**Calculated density of states near the Fermi level and maximum atomic spin moment of films with (110) faces that contain ruthenium**

For 7 films with (110) faces that contain ruthenium, we calculated the density of states near the Fermi level and maximum atomic spin moment with r2SCAN, using the unnamed code. The results are collected in the table below. Structural relaxation was carried out separately, with PBEsol, ahead of these calculations.

| crystal | crystal structure | film | DOS within 0.2 eV of the Fermi level (states/eV per atom) | max. spin moment of an atom (μB) |
|---|---|---|---|---|
| CoNiPtRu(110) | P4mm | 3.7 Å | 1.24 | 2.101 |
| CoNiRu2(110) | Pmmm | 8.4 Å | 1.12 | 1.868 |
| Ni5Pd3Ru2(110) | – | 9 Å, Ru at the surface | 0.98 | 2.016 |
| Fe2NiRu(110) | P4/mmm | 6.3 Å | 0.92 | 3.223 |
| CoRu2Sn(110) | Heusler | 6.5 Å | 0.82 | 2.413 |
| Ta2CoRu(110) | P4/mmm | 6.4 Å | 0.63 | 1.652 |
| Al6Co4Ni5Ru5(110) | – | 10 Å, Co at the surface | 0.59 | 2.174 |

At the top end of the maximum atomic spin moment values sits Fe2NiRu(110) with 3.223 μB. At the bottom end is Ta2CoRu(110) with 1.652 μB. We find no clear relation between the maximum atomic spin moment and the density of states near the Fermi level in this table.